Films with (0001) faces and their calculated mean nearest-neighbour distance and surface energy

Calculations with MEAM, carried out in LAMMPS 22 Jul 2025, provide the mean nearest-neighbour distance and surface energy of the 9 films with (0001) faces listed in the table below.

| crystal | crystal structure | film | mean nearest-neighbour distance (Å) | surface energy (J/m²) |
|---|---|---|---|---|
| Pb(0001) | hcp | 17.9 Å | 3.4434 | 0.35 |
| Ti(0001) | hcp | 6.9 Å | 2.9092 | 2.14 |
| Al(0001) | hcp | 11.7 Å | 2.8326 | 0.55 |
| Ir(0001) | hcp | 11.1 Å | 2.7108 | 2.75 |
| Rh(0001) | hcp | 15.2 Å | 2.6818 | 2.53 |
| TiNi3(0001) | P6_3/mmc | 6.2 Å | 2.4965 | 2.10 |
| FeCo2(0001) | CdI2 type | 18.5 Å | 2.4942 | 1.91 |
| Co(0001) | P6_3/mmc | 13.9 Å | 2.4725 | 2.10 |
| CoNi2(0001) | CdI2 type | 12.0 Å | 2.4631 | 1.58 |

The surface energy does not appear to follow the mean nearest-neighbour distance in any consistent way across this set of crystals. Among these crystals, the surface energy is highest for Ir(0001) (2.75 J/m²) and lowest for Pb(0001) (0.35 J/m²).